# Crystals of space group P-43m: bulk modulus, longitudinal speed of sound, electronic permittivity and transverse speed of sound

Calculations with PBEsol in the unnamed code give the bulk modulus, longitudinal speed of sound, electronic permittivity and transverse speed of sound shown here. The set holds 10 crystals of space group P-43m.

| crystal | bulk modulus (GPa) | longitudinal speed of sound (km/s) | electronic relative permittivity | transverse speed of sound (km/s) |
|---|---|---|---|---|
| Al3InN4 | 182 | 8.3 | 5.358 | 4.608 |
| Be4SO3 | 168 | 10.6 | 3.936 | 6.354 |
| Hg3PbS4 | 53 | 3.0 | 8.838 | 0.997 |
| ZnBe3Se4 | 76 | 5.4 | 6.411 | 3.101 |
| Zn3BeS4 | 83 | 5.9 | 5.911 | 3.221 |
| B4PN3 | 289 | 13.9 | 6.168 | 8.957 |
| Mg3ZnSe4 | 51 | 4.5 | 5.329 | 2.145 |
| Be4Se3O | 98 | 6.6 | 6.162 | 3.912 |
| TaCu3Se4 | 40 | 3.3 | 7.520 | 1.958 |
| TaCu3S4 | 45 | 4.0 | 6.474 | 2.324 |

- Compare the two ends. Hg3PbS4 shows the highest electronic permittivity, 8.838. Be4SO3 shows the lowest electronic permittivity, 3.936.
- Look at longitudinal speed of sound and electronic permittivity side by side. A higher longitudinal speed of sound usually comes with a lower electronic permittivity.
- Take B4PN3 and Mg3ZnSe4. B4PN3 has the higher longitudinal speed of sound, 13.9 km/s against 4.5 km/s. But its electronic permittivity is higher, 6.168 against 5.329.